## Table of lattice parameter b, lattice parameter a and formation energy: crystals of space group P2_1 that contain nitrogen

Using UPET 0.3.1 at the PET-OMat-S+D3(BJ) level, I obtained the lattice parameter b, lattice parameter a and formation energy of 6 crystals of space group P2_1 that contain nitrogen, as listed below. I did not calculate the mean atomic mass. It is fixed by the chemical formula alone.

| crystal | b (Å) | a (Å) | mean atomic mass (u) | formation energy (eV/atom) |
|---|---|---|---|---|
| AlInBN3 | 4.84 | 5.324 | 32.4 | −0.806 |
| AlInAsN3 | 5.92 | 5.455 | 43.1 | −0.252 |
| AlGaInN3 | 5.29 | 5.676 | 42.3 | −0.732 |
| ScAlInN3 | 5.28 | 5.888 | 38.1 | −1.111 |
| ScGaInN3 | 5.39 | 5.936 | 45.3 | −0.792 |
| YAlInN3 | 5.36 | 6.054 | 45.5 | −1.070 |

Among these crystals, the lattice parameter b of AlInAsN3 is largest, at 5.92 Å, while that of AlInBN3 is smallest, at 4.84 Å. Crystals with a larger lattice parameter b mostly have a higher mean atomic mass as well. I note an exception in AlInAsN3 and YAlInN3: AlInAsN3 has the larger lattice parameter b (5.92 Å, against 5.36 Å for YAlInN3), while its mean atomic mass of 43.1 u is lower than the 45.5 u of YAlInN3.